Logged here are 13 crystals that contain aluminium with their mean nearest-neighbour distance, density and formation energy, computed at the BEEF-vdW level using VASP. Mean atomic masses are worked out from the formulae alone and are not part of the computed results.

```
crystal	structure	mean nearest-neighbour distance (Å)	density (g/cm³)	formation energy (eV/atom)	mean atomic mass (u)
AlO	I4/mmm	1.9412	2.72	-2.38	21.49
Al4CuRh	C2/m	2.6414	5.24	-0.41	45.73
NbAl5Co4	P4/mmm	2.5114	6.08	-0.55	46.35
TaNb2Al7Ni2	Cm	2.6705	6.08	-0.29	56.09
Al4CuIr	P4/mmm	2.5399	5.98	-0.41	60.62
AlCuMo	Imma	2.5561	7.45	-0.16	62.16
Al7Co5Pt2	P2/m	2.4989	8.20	-0.68	62.41
NbAl5Rh4	P4/mmm	2.6227	7.45	-0.93	63.95
AlIn4P5	R3m	2.5192	4.18	-0.28	64.11
AlFe2Sn	Heusler	2.5985	7.91	0.01	64.35
AlGaIn2As4	P-4m2	2.5615	4.82	-0.29	78.25
La2AlSi	Amm2	2.8916	5.05	-0.59	83.22
AlPd3	I4/mcm	2.5943	9.42	-0.62	86.56
```

Formation energy runs from -2.38 eV/atom for AlO up to 0.01 eV/atom for AlFe2Sn. Formation energy and mean nearest-neighbour distance do not appear to be connected in any clear way across these crystals.